For 8 crystals that contain indium, the net spin moment per atom and formation energy listed here come from calculations with PBE, carried out in VASP.

| crystal | structure | net moment per atom (μB) | formation energy (eV/atom) |
|---|---|---|---|
| In3Fe20C6 | Fm-3m | 1.339 | 0.113 |
| LaIn3Ni | Pm-3m | 0.000 | -0.334 |
| Hf3Cr2Ga5In | Pmmn | 0.036 | -0.256 |
| InFe2Co4Sb | R-3m | 1.408 | 0.037 |
| Lu8In3Co | P6_3mc | 0.000 | -0.358 |
| Al5InFeAg3 | P3m1 | 0.000 | -0.004 |
| Ga2In3Co10Si | Pm | 0.558 | 0.032 |
| InFeAsS | P4/nmm | 0.779 | 0.045 |

The highest formation energy in the table belongs to In3Fe20C6, at 0.113 eV/atom, while Lu8In3Co sits at the other end with -0.358 eV/atom. In most cases, the crystals with the larger net spin moment per atom are also the ones with the higher formation energy.

Hf3Cr2Ga5In and Al5InFeAg3 go against the tendency: Hf3Cr2Ga5In has the larger net spin moment per atom of the two (0.036 μB against 0.000 μB), while its formation energy is lower (-0.256 eV/atom against -0.004 eV/atom). A mean formation energy of 0.048 eV/atom for the 4 crystals that contain iron stands against -0.229 eV/atom for all the others.